**Effective electron mass and formation energy of crystals that contain zinc**

Listed below are 7 crystals that contain zinc together with their effective electron mass and formation energy. All values were obtained from PBEsol calculations performed in VASP.

| crystal | electron mass (mₑ) | formation energy (eV/atom) |
|---|---|---|
| TaNbZnO6 (P4_2nm) | 1.0 | -2.54 |
| ZnSiO3 (Ibam) | 0.5 | -2.30 |
| HfZn2O4 (spinel) | 0.3 | -2.24 |
| Zn2GeSnO6 (R3) | 0.2 | -1.62 |
| MgZn2HgSe2S2 (Ima2) | 0.1 | -0.71 |
| ZnCd2Te3 (Cm) | 0.1 | -0.38 |
| Zn3Cd3Te4Se2 (Pm) | 0.1 | -0.43 |

As a tendency, the formation energy is lower for crystals whose effective electron mass is larger. Within the table, the formation energy is highest for ZnCd2Te3, at -0.38 eV/atom, and lowest for TaNbZnO6, at -2.54 eV/atom. Averaged over the 4 crystals that contain oxygen, the formation energy is -2.17 eV/atom, while the remaining crystals average -0.51 eV/atom.

Users should be aware that some crystals in this set exist only on paper, and that calculations of this kind do not show whether every crystal can be made.